The table lists the defect formation energy and outward shift of the neighbours of 13 point defects in crystals that contain cobalt, calculated with PBEsol in VASP.

\begin{tabular}{lrrrr}
\hline
crystal & crystal structure & defect & defect formation energy (eV) & mean outward shift of neighbours (Å) \\
\hline
Co3Sn2S2 & R-3m & Sn-on-Co antisite, cell of 28 atoms & 3.5 & 0.328 \\
VCoSb & half-Heusler & V vacancy, cell of 23 atoms & -0.6 & 0.127 \\
Zr4Co7Ge6 & Im-3m & Zr-on-Co antisite (6-fold site), cell of 34 atoms & 1.2 & 0.110 \\
CoNi3Si8 & Pm-3m & Si-on-Ni antisite, cell of 24 atoms & 3.3 & 0.082 \\
VCoNiSi3 & R3m & V vacancy, cell of 23 atoms & 2.5 & 0.044 \\
V2CoNiSi2 & R3m & Si vacancy (next to 3 Co and 1 Ni), cell of 23 atoms & 3.3 & 0.033 \\
TiTaAl3Co3 & P-4m2 & Ti-on-Al antisite (next to 4 Al, 4 Co and 4 Ta), cell of 32 atoms & 0.3 & 0.028 \\
CoCu & R-3m & Co vacancy, cell of 31 atoms & 1.4 & -0.026 \\
Al5Co2 & P6\_3/mmc & Co-on-Al antisite (next to 8 Al and 4 Co), cell of 28 atoms & 0.3 & -0.057 \\
TaCo2Ru & P4/mmm & Ru-on-Ta antisite, cell of 32 atoms & 1.8 & -0.057 \\
AlFeCo2 & Heusler & Al vacancy, cell of 31 atoms & 3.5 & -0.070 \\
TiNb3Co8 & P-4m2 & Co vacancy (site 1 of 2), cell of 23 atoms & 2.1 & -0.098 \\
CoNi2Si6 & Immm & Co vacancy, cell of 35 atoms & 3.3 & -0.100 \\
\hline
\end{tabular}

The largest outward shift of the neighbours belongs to the Sn-on-Co antisite in Co3Sn2S2, the smallest to the Co vacancy in CoNi2Si6. No clear trend links outward shift of the neighbours and defect formation energy across these crystals.